Below are minimum direct gap and effective hole mass of 8 sheets that contain antimony. The values come from GLLB-SC calculations run in GPAW 26.7.0. All structures were relaxed with PBEsol before these calculations.

| crystal | minimum direct gap (eV) | hole mass (mₑ) |
|---|---|---|
| BiSb3S6 | 1.734 | 0.78 |
| BiSb3Te6 | 1.504 | 0.64 |
| In2Sb2Te2SeS3 | 2.114 | 0.57 |
| GaIn2Sb3Se9 | 1.566 | 0.43 |
| Bi2Sb2Te2SeS3 | 1.602 | 0.33 |
| GaIn2Sb3Te9 | 0.578 | 0.29 |
| Sb2As2Te2SeS3 | 1.440 | 0.27 |
| Ga2Sb2Te2SeS3 | 1.266 | 0.27 |

For the 3 crystals that contain bismuth, the mean effective hole mass comes to 0.58 mₑ. The other crystals give 0.37 mₑ. A larger minimum direct gap generally goes with a larger effective hole mass, though not in every case. An exception: Bi2Sb2Te2SeS3 has a larger minimum direct gap than BiSb3Te6 (1.602 eV, 1.504 eV), while its effective hole mass of 0.33 mₑ is smaller than the 0.64 mₑ of BiSb3Te6.